Table of Poisson's ratio, density and mean nearest-neighbour distance for crystals that contain gallium

The table covers 6 crystals that contain gallium. Their Poisson's ratio, density and mean nearest-neighbour distance were obtained from calculations with PBE+D3 in GPAW.

| crystal | structure | Poisson's ratio | density (g/cm³) | mean nearest-neighbour distance (Å) |
|---|---|---|---|---|
| GaP | R-3m | 0.2319 | 4.0 | 2.311 |
| GaAs | zinc blende | 0.2479 | 5.1 | 2.480 |
| GaAs | wurtzite | 0.2501 | 5.1 | 2.478 |
| GaP | zinc blende | 0.2504 | 4.0 | 2.387 |
| GaSb | wurtzite | 0.2518 | 5.4 | 2.667 |
| Ga4Te3S | P3m1 | 0.2590 | 5.0 | 2.533 |

The highest Poisson's ratio belongs to Ga4Te3S and the lowest Poisson's ratio to GaP (R-3m). Where the mean nearest-neighbour distance is larger, the Poisson's ratio is usually higher too. GaAs (zinc blende) and GaP (zinc blende) do not follow this: GaAs (zinc blende) has the larger mean nearest-neighbour distance (2.480 Å against 2.387 Å), but its Poisson's ratio is lower (0.2479 against 0.2504).